This table gives calculated values of the density of states near the Fermi level and work function for 10 films with (10-10) faces, obtained with PBE in CP2K. The structures were not relaxed with the method used here but were obtained earlier with PBEsol.

| crystal | crystal structure | film | DOS within 0.2 eV of the Fermi level (states/eV per atom) | work function (eV) |
|---|---|---|---|---|
| Al3Pt2(10-10) | P-3m1 | 14.6 Å | 0.23 | 4.69 |
| Al3NiCu2(10-10) | P-3m1 | 7.1 Å | 0.36 | 4.36 |
| LiTiS2(10-10) | P-3m1 | 11.7 Å | 0.37 | 4.59 |
| TiTa2C3(10-10) | P-3m1 | 8.1 Å | 0.38 | 4.42 |
| Pt2Ge(10-10) | P-62m | 5.9 Å | 0.42 | 4.98 |
| Al9Cu7Ru2(10-10) | – | 7 Å, Ru at the surface | 0.43 | 4.28 |
| Hf2TiC3(10-10) | P-3m1 | 5.5 Å | 0.51 | 3.68 |
| Zr2InC(10-10) | P6_3/mmc | 14.4 Å | 0.53 | 3.31 |
| InNi(10-10) | – | 8 Å, In at the surface | 0.67 | 4.14 |
| V2WC3(10-10) | P-62c | 4.3 Å | 1.00 | 4.22 |

Pt2Ge(10-10) has the largest work function in the table (4.98 eV). The smallest work function is found for Zr2InC(10-10) (3.31 eV). Sorted by work function, the crystals fall roughly into the reverse order by density of states near the Fermi level. A larger work function usually comes with a lower density of states near the Fermi level. Pt2Ge(10-10) and Al3NiCu2(10-10) run against this tendency. Although the work function of Pt2Ge(10-10) is larger, 4.98 eV as against 4.36 eV, its density of states near the Fermi level (0.42 states/eV per atom) is higher than that of Al3NiCu2(10-10) (0.36 states/eV per atom). In the same way, the density of states near the Fermi level of V2WC3(10-10) (1.00 states/eV per atom) is higher than that of Hf2TiC3(10-10) (0.51 states/eV per atom), even though V2WC3(10-10) has the larger work function of the two (4.22 eV and 3.68 eV respectively).